The table below lists 12 point defects in crystals that contain nitrogen. For each crystal it gives the maximum shift of a host atom and outward shift of the neighbours. All values were calculated with PET-OMat-S in UPET.

```
crystal    crystal structure                                                                              defect  max. shift of a host atom (Å)  mean outward shift of neighbours (Å)
Cu4BN2Cl              P4/mmm                                                         N vacancy, cell of 31 atoms                          0.333                                −0.239
AlBN2                    R3m                                                  B-on-Al antisite, cell of 28 atoms                          0.195                                −0.191
YSc3In2N6               Pmm2                                           N vacancy (site 5 of 6), cell of 23 atoms                          0.176                                −0.006
Al2GaN3                 P3m1  N vacancy (next to 4 Al), +2% biaxial strain in the (0001) plane, cell of 23 atoms                          0.032                                 0.015
Sc2AlGaN4               P3m1                                          N vacancy (next to 4 Sc), cell of 31 atoms                          0.033                                 0.015
Zr3Ge3N8                  R3                                          N vacancy (next to 3 Ge), cell of 27 atoms                          0.147                                 0.064
ZrTiN2                  R-3m                                          N vacancy (next to 6 Ti), cell of 31 atoms                          0.100                                 0.100
Sc2InN3                 Immm                                                        In vacancy, cell of 29 atoms                          0.113                                 0.101
ZrNbN2                 P-6m2                                                        Nb vacancy, cell of 35 atoms                          0.119                                 0.105
Mg2SiGeN4                 Pc                                          Mg vacancy (site 1 of 2), cell of 31 atoms                          0.276                                 0.180
In4PN3                 P-43m                                                  In-on-P antisite, cell of 32 atoms                          0.208                                 0.208
Al6C3N2                 R-3m                            N-on-Al antisite (next to 1 C and 3 N), cell of 33 atoms                          0.460                                 0.250
```

The maximum shift of a host atom is largest for the N-on-Al antisite in Al6C3N2. Its value is 0.460 Å. The maximum shift of a host atom is smallest for the N vacancy in Al2GaN3. Its value is 0.032 Å. The outward shift of the neighbours and the maximum shift of a host atom do not follow each other in any clear way. Knowing one does not tell you the other in this table.